# Computed volume per atom and formation energy of crystals that contain arsenic

Calculations with PBE in Quantum ESPRESSO yield the volume per atom and formation energy for 8 crystals that contain arsenic. These values make up the table. Unlike the other columns, the mean atomic mass requires no calculation beyond the formula.

```
crystal         structure  volume per atom (Å³)  mean atomic mass (u)  formation energy (eV/atom)
VMoAs2              P-6m2                 15.96                  74.2                     −0.0960
MgSnAs2              P3m1                 28.68                  73.2                     −0.2568
Al3SbAs2            I-4m2                 25.59                  58.8                     −0.3562
Al2GaAs3            P-3m1                 19.05                  58.1                     −0.1455
Li2Ag2Sn2Sb3As       Fmm2                 27.12                  90.7                     −0.1606
GaInSbAs             Pmm2                 29.74                  95.3                     −0.1776
AlInBiAs             P3m1                 31.33                 106.4                     −0.1039
InSbAsN              P3m1                 23.36                  81.4                      0.3486
```

At 31.33 Å³, the volume per atom of AlInBiAs is the largest in the table. At the other end stands VMoAs2, with 15.96 Å³. As a rule, a larger volume per atom goes with a higher mean atomic mass, though the rule need not hold for every pair. One exception is MgSnAs2. Its volume per atom of 28.68 Å³ exceeds the 23.36 Å³ of InSbAsN, but its mean atomic mass (73.2 u) is lower than that of InSbAsN (81.4 u).